Crystals of space group R-3m compared by elastic constant C44, elastic constant C33, minimum optical phonon frequency and elastic constant C13

The table lists elastic constant C44, elastic constant C33, minimum optical phonon frequency and elastic constant C13 for 6 crystals of space group R-3m, calculated with vdW-DF-C09 in SIESTA 5.4.2.

| crystal | C44 (GPa) | C33 (GPa) | min. optical phonon at Γ (cm⁻¹) | C13 (GPa) |
|---|---|---|---|---|
| MgGeN2 | 134.60 | 411.3 | 220.77 | 45 |
| ZnCl2 | 11.08 | 39.2 | 139.09 | 15 |
| MnCl2 | 9.00 | 35.5 | 148.59 | 16 |
| HgCl2 | 8.50 | 33.2 | 104.70 | 19 |
| CdCl2 | 8.72 | 29.3 | 140.71 | 16 |
| CaCl2 | 12.34 | 19.5 | 172.97 | 18 |

The minimum optical phonon frequency ranges from 104.70 cm⁻¹ for HgCl2 to 220.77 cm⁻¹ for MgGeN2. Crystals with a higher minimum optical phonon frequency tend to have a higher elastic constant C44.

An exception: MnCl2 has a higher minimum optical phonon frequency than ZnCl2 (148.59 cm⁻¹ against 139.09 cm⁻¹), yet its elastic constant C44 is lower (9.00 GPa against 11.08 GPa). Down the group, the minimum optical phonon frequency shows no steady trend: ZnCl2 139.09 cm⁻¹, CdCl2 140.71 cm⁻¹, HgCl2 104.70 cm⁻¹.